Calculated gap between filled and empty levels and defect formation energy: point defects in crystals that contain aluminium

Calculations with PBE in GPAW 26.7.0 gave gap between filled and empty levels and defect formation energy for 11 point defects in crystals that contain aluminium. The table collects the results.

| crystal | crystal structure | defect | gap between filled and empty levels (eV) | defect formation energy (eV) |
|---|---|---|---|---|
| Al6GaAs7 | R3m | Ga-on-Al antisite (site 2 of 6), cell of 42 atoms | 1.20 | 0.30 |
| Al6SbAs4P | P3m1 | P-on-Sb antisite, cell of 48 atoms | 0.84 | -1.16 |
| AlGa2As3 | P3m1 | Al-on-Ga antisite (site 2 of 2), cell of 24 atoms | 0.65 | -0.27 |
| Al3Ga2Sb2As3 | Cm | Al-on-Ga antisite (next to 4 As), cell of 30 atoms | 0.42 | -0.27 |
| Al3Ga5As8 | P3m1 | As-on-Al antisite (site 3 of 3), cell of 48 atoms | 0.10 | 2.10 |
| Al2SbAs | P-4m2 | Al vacancy (next to 2 As and 2 Sb), cell of 31 atoms | 0.00 | 2.93 |
| Al4C3 | R-3m | Cu interstitial, cell of 29 atoms | 0.00 | 3.21 |
| Al3As2P | C222 | Al-on-As antisite (site 1 of 3), cell of 24 atoms | 0.00 | 3.50 |
| Al4AsP3 | Cm | As interstitial, cell of 49 atoms | 0.00 | 3.48 |
| AlGa3Bi2As2 | P3m1 | Al-on-Ga antisite (site 2 of 3), cell of 32 atoms | 0.00 | -0.14 |
| GaAlSb2 | R3m | Ga-on-Sb antisite (next to 3 Al and 1 Ga), cell of 28 atoms | 0.00 | 1.84 |

Of the crystals in the table, the Al-on-As antisite in Al3As2P has the highest defect formation energy, at 3.50 eV. The lowest defect formation energy belongs to the P-on-Sb antisite in Al6SbAs4P, at -1.16 eV. The defect formation energy and the gap between filled and empty levels tend to move in opposite directions in this table.

Compare the As-on-Al antisite in Al3Ga5As8 with the Al-on-Ga antisite in AlGa3Bi2As2. The defect formation energy of the As-on-Al antisite in Al3Ga5As8 is higher: 2.10 eV against -0.14 eV. The gap between filled and empty levels of the As-on-Al antisite in Al3Ga5As8 is larger: 0.10 eV against 0.00 eV. Split the table by whether the crystals contain gallium. The 6 that do have a mean defect formation energy of 0.59 eV. The others have a mean of 2.39 eV.